Outward shift of the neighbours, maximum shift of a host atom and maximum gap near the Fermi level of point defects in crystals that contain sodium

Calculated values of the outward shift of the neighbours, maximum shift of a host atom and maximum gap near the Fermi level follow for 10 point defects in crystals that contain sodium. The method is PBE, and the program is VASP.

| crystal | crystal structure | defect | mean outward shift of neighbours (Å) | max. shift of a host atom (Å) | max. gap near the Fermi level (eV) |
|---|---|---|---|---|---|
| NaLaBiI | P4/mmm | I-on-Bi antisite, cell of 32 atoms | 0.2 | 0.2 | 0.27 |
| K2NaGaP2 | Ibam | Ga-on-P antisite, cell of 24 atoms | 0.0 | 0.2 | 0.60 |
| NaBiS2 | R-3m | Na vacancy, cell of 27 atoms | 0.1 | 0.1 | 1.52 |
| Na2S | antifluorite | S vacancy, cell of 47 atoms | 0.0 | 0.0 | 1.63 |
| Na2PtO2 | Immm | Na-on-Pt antisite, −1.2% biaxial strain in the (001) plane, cell of 35 atoms | 0.2 | 0.2 | 1.66 |
| Cs2Na2TeS | P4mm | Te-on-S antisite, cell of 24 atoms | 0.2 | 0.2 | 2.10 |
| KNaSb2O6 | R3 | Na-on-K antisite, cell of 40 atoms | −0.1 | 0.1 | 2.55 |
| Na3ZrF8 | Cmcm | Na vacancy (site 2 of 2), cell of 23 atoms | 0.5 | 1.9 | 3.38 |
| NaH | I4/mmm | Na vacancy, +1% biaxial strain in the (001) plane, cell of 31 atoms | 0.2 | 0.2 | 3.61 |
| NaAlSi2O6 | C2/c | Na vacancy, cell of 39 atoms | 0.0 | 0.1 | 5.29 |

- Between the maximum gap near the Fermi level and the outward shift of the neighbours there is no clear relation in this data.
- Averaged over the 3 crystals that contain oxygen, the maximum gap near the Fermi level is 3.17 eV. Averaged over the others, it is 1.87 eV.
- In the table, the Na vacancy in NaAlSi2O6 has the largest maximum gap near the Fermi level, at 5.29 eV, and the I-on-Bi antisite in NaLaBiI has the smallest maximum gap near the Fermi level, at 0.27 eV.